Using LDA as implemented in SIESTA, the band gap and effective electron mass of 11 crystals that contain magnesium were calculated. The results are shown below. All structures used here had first been relaxed with PBE. The mean atomic mass is included for comparison. It follows from the formula and was not calculated.

| crystal | structure | mean atomic mass (u) | band gap (eV) | electron mass (mₑ) |
|---|---|---|---|---|
| MgZn3Cd2Hg2Se8 | Cm | 92.4 | 0.36 | 0.04 |
| Mg2Zn2TeSe3 | P3m1 | 68.0 | 0.60 | 0.11 |
| MgZn4CdO6 | Cm | 41.2 | 0.81 | 0.16 |
| Mg3Cd3Te5S | P31m | 90.0 | 1.15 | 0.11 |
| MgCdSn2O4 | Imm2 | 54.8 | 1.19 | 2.04 |
| Mg3Cd3TeS5 | P31m | 58.2 | 1.54 | 0.16 |
| MgZnGe2O6 | R3 | 33.1 | 2.65 | 0.26 |
| MgZnSiGeO6 | R3 | 28.6 | 3.32 | 0.32 |
| MgHfO3 | Cm | 50.2 | 3.49 | 1.56 |
| MgZnSi2O6 | Pmc2_1 | 24.2 | 4.45 | 0.36 |
| Li2MgPbP2O8 | P-3 | 31.1 | 4.65 | 0.72 |

The effective electron mass and the band gap tend to rise together: a larger effective electron mass usually comes with a larger band gap. Not every pair follows the pattern. For MgCdSn2O4 and MgZnSiGeO6, the effective electron masses are 2.04 mₑ and 0.32 mₑ, so MgCdSn2O4 has the larger effective electron mass, yet the band gaps are 1.19 eV and 3.32 eV, and the band gap of MgCdSn2O4 is the smaller one. The 6 crystals that contain zinc have a mean effective electron mass of 0.21 mₑ, and the others one of 0.92 mₑ.